### Calculated interlayer binding energy and minimum direct gap for sheets that contain lead

The following table contains calculated values: the interlayer binding energy and minimum direct gap of 6 sheets that contain lead, obtained with rev-vdW-DF2 in VASP 6.6.1.

```
crystal                            form  binding energy of the two layers (J/m²)  minimum direct gap (eV)
PbSe               parallel, Pb over Se                                     0.17                     0.60
PbCl2     parallel, Cl over a deeper Cl                                     0.16                     3.19
HgPbTe2      parallel, Te over a hollow                                     0.28                     0.38
PbSb2Te4        turned 180°, Te over Sb                                     0.33                     0.45
PbBi2Te4  parallel, Te over a deeper Te                                     0.33                     0.58
PbBr2     parallel, Br over a deeper Br                                     0.17                     2.69
```

A tendency can be seen in the table: a higher interlayer binding energy mostly comes with a smaller minimum direct gap. Not every pair follows this pattern. For PbBi2Te4 the interlayer binding energy is 0.33 J/m² and for HgPbTe2 it is 0.28 J/m², so PbBi2Te4 has the higher interlayer binding energy, yet the minimum direct gap of PbBi2Te4, 0.58 eV, is larger than the 0.38 eV of HgPbTe2. PbCl2 shows the largest minimum direct gap in the table (3.19 eV), while the smallest belongs to HgPbTe2 (0.38 eV).